Crystals of three elements: density and volume per atom

Using VASP and r2SCAN, I worked out the density and volume per atom of 11 crystals of three elements. The results are gathered in the table.

| crystal | density (g/cm³) | volume per atom (Å³) |
|---|---|---|
| SiGeO4 (P-3m1) | 2.43 | 18.74 |
| ZnSiP2 (P3m1) | 3.38 | 19.08 |
| AlInP2 (I-42d) | 3.70 | 22.87 |
| TiNbO4 (Cmmm) | 5.09 | 11.13 |
| Al2BiSb (R3m) | 5.16 | 30.98 |
| AlIn3Sb4 (Pm) | 5.29 | 33.68 |
| Sn5Te2S3 (I4/mmm) | 5.67 | 27.67 |
| Ca2InPd2 (C2/c) | 5.88 | 23.04 |
| Zr6AlSn (Pm-3) | 6.59 | 21.84 |
| Nb3MoO6 (R3) | 6.91 | 11.31 |
| TaW3Si8 (C2/m) | 9.68 | 13.68 |

- The largest volume per atom in the table belongs to AlIn3Sb4, at 33.68 Å³, and the smallest to TiNbO4, at 11.13 Å³.
- In this table I find no clear connection between the density and the volume per atom.
- It helps to remember how density is built: mean atomic mass in u, divided by volume per atom in Å³, then multiplied by 1.6605 to arrive at g/cm³.
- Splitting the table in two, I get a mean volume per atom of 13.73 Å³ for the 3 crystals that contain oxygen and of 24.11 Å³ for the rest.
- Nearly equal densities need not mean similar volumes per atom. TiNbO4 has 5.09 g/cm³ and 11.13 Å³, Al2BiSb has 5.16 g/cm³ and 30.98 Å³.